Computed distance to the site's neighbours and maximum gap near the Fermi level for point defects in crystals that contain silicon

This table lists 7 point defects in crystals that contain silicon with their distance to the site's neighbours and maximum gap near the Fermi level. All values were calculated with rev-vdW-DF2 in VASP 6.6.1.

| crystal | crystal structure | defect | mean distance to neighbours (Å) | max. gap near the Fermi level (eV) |
|---|---|---|---|---|
| Si4Ge3 | Cm | 12.5% P | 2.3989 | 0.247 |
| GeSiC2 | Amm2 | Bi-doped, cell of 32 atoms | 2.0587 | 0.766 |
| SiH | P-3m1 | Sb-doped, cell of 36 atoms | 1.7385 | 1.499 |
| SiSn2S4 | P2_1/c | Au-doped, cell of 28 atoms | 2.4770 | 1.036 |
| SiSe2 | Ibam | S-doped, cell of 36 atoms | 2.1609 | 1.452 |
| SiC | P-6m2 | Al-doped, cell of 36 atoms | 1.8811 | 1.314 |
| CrSiTe3 | R-3 | Ge-doped, cell of 30 atoms | 2.5537 | 0.302 |

Crystals with a larger distance to the site's neighbours mostly have a smaller maximum gap near the Fermi level, though not every pair follows this. For Au-doped SiSn2S4 and Si4Ge3 with 12.5% P the tendency is reversed: distance to the site's neighbours 2.4770 Å against 2.3989 Å, maximum gap near the Fermi level 1.036 eV against 0.247 eV, so Au-doped SiSn2S4 has the larger distance to the site's neighbours but the larger maximum gap near the Fermi level. At the top end of the maximum gap near the Fermi level range stands Sb-doped SiH with 1.499 eV. The bottom end is Si4Ge3 with 12.5% P with 0.247 eV.